11 crystals that contain strontium with their mean nearest-neighbour distance and formation energy, calculated with MACE-MPA-0 in MACE. The mean atomic mass is not a calculated result. It follows from the formula.

```json
[
  {"crystal": "BaSrTi2Te6", "structure": "P-6m2", "mean atomic mass (u)": 108.6, "mean nearest-neighbour distance (Å)": 2.974, "formation energy (eV/atom)": -1.04},
  {"crystal": "SrGe2", "structure": "I4/mmm", "mean atomic mass (u)": 77.6, "mean nearest-neighbour distance (Å)": 2.587, "formation energy (eV/atom)": -0.20},
  {"crystal": "BaSrPtO4", "structure": "I4mm", "mean atomic mass (u)": 69.1, "mean nearest-neighbour distance (Å)": 2.197, "formation energy (eV/atom)": -1.95},
  {"crystal": "BaSrSnPbO6", "structure": "F-43m", "mean atomic mass (u)": 64.7, "mean nearest-neighbour distance (Å)": 2.263, "formation energy (eV/atom)": -2.06},
  {"crystal": "Ba3SrZr2O8", "structure": "Amm2", "mean atomic mass (u)": 57.9, "mean nearest-neighbour distance (Å)": 2.265, "formation energy (eV/atom)": -3.19},
  {"crystal": "SrLaSi4", "structure": "P2/c", "mean atomic mass (u)": 56.5, "mean nearest-neighbour distance (Å)": 2.619, "formation energy (eV/atom)": -0.50},
  {"crystal": "Sr2ZrSnO6", "structure": "P4/mbm", "mean atomic mass (u)": 48.1, "mean nearest-neighbour distance (Å)": 2.194, "formation energy (eV/atom)": -2.89},
  {"crystal": "SrSc2PbO6", "structure": "R32", "mean atomic mass (u)": 48.1, "mean nearest-neighbour distance (Å)": 2.126, "formation energy (eV/atom)": -2.67},
  {"crystal": "SrCaSn2O6", "structure": "Pmma", "mean atomic mass (u)": 46.1, "mean nearest-neighbour distance (Å)": 2.150, "formation energy (eV/atom)": -2.37},
  {"crystal": "Sr7CaZr8O24", "structure": "Pm-3m", "mean atomic mass (u)": 44.2, "mean nearest-neighbour distance (Å)": 2.268, "formation energy (eV/atom)": -3.34},
  {"crystal": "SrLi2TaNbO7", "structure": "P4/mmm", "mean atomic mass (u)": 40.6, "mean nearest-neighbour distance (Å)": 2.060, "formation energy (eV/atom)": -2.86}
]
```

Crystals with a higher formation energy mostly have a higher mean atomic mass. SrCaSn2O6 and Ba3SrZr2O8 go against this. SrCaSn2O6 has the higher formation energy (-2.37 eV/atom against -3.19 eV/atom) but a lower mean atomic mass (46.1 u against 57.9 u).